**Table of mean nearest-neighbour distance and formation energy for crystals of space group P3m1**

PET-OMat-S calculations in UPET supplied the mean nearest-neighbour distance and formation energy of the 12 crystals of space group P3m1 in the following table.

| crystal | mean nearest-neighbour distance (Å) | formation energy (eV/atom) |
|---|---|---|
| Al2GaBN4 | 1.7812 | -0.9154 |
| AlGa4BN6 | 1.8489 | -0.6030 |
| Y2GaBN4 | 1.9019 | -0.6350 |
| Al3Ga4BAs4N4 | 1.9722 | -0.2233 |
| Al3Ga3SbN5 | 2.0003 | -0.6748 |
| NbMo7N8 | 2.1708 | -0.5503 |
| ScInPN | 2.2810 | -0.6710 |
| Zn2CdHgS4 | 2.4304 | -0.5663 |
| Si3Ge5Pb3C | 2.4319 | 0.4346 |
| MnCrSbP | 2.4724 | -0.1298 |
| SiGe6Sn | 2.4963 | 0.0442 |
| Cd3TeS2 | 2.6140 | -0.5446 |

The highest formation energy belongs to Si3Ge5Pb3C (0.4346 eV/atom) and the lowest to Al2GaBN4 (-0.9154 eV/atom). The formation energy and the mean nearest-neighbour distance broadly go together: crystals whose formation energy is higher mostly have a larger mean nearest-neighbour distance. An exception is AlGa4BN6: its formation energy is higher than that of Al3Ga3SbN5 (-0.6030 eV/atom against -0.6748 eV/atom), yet its mean nearest-neighbour distance is smaller (1.8489 Å against 2.0003 Å). A mean formation energy of -0.6104 eV/atom is found for the 7 crystals that contain nitrogen, and of -0.1524 eV/atom for the rest. NbMo7N8 and Cd3TeS2 have almost the same formation energy (-0.5503 eV/atom and -0.5446 eV/atom) but a clearly different mean nearest-neighbour distance (2.1708 Å and 2.6140 Å).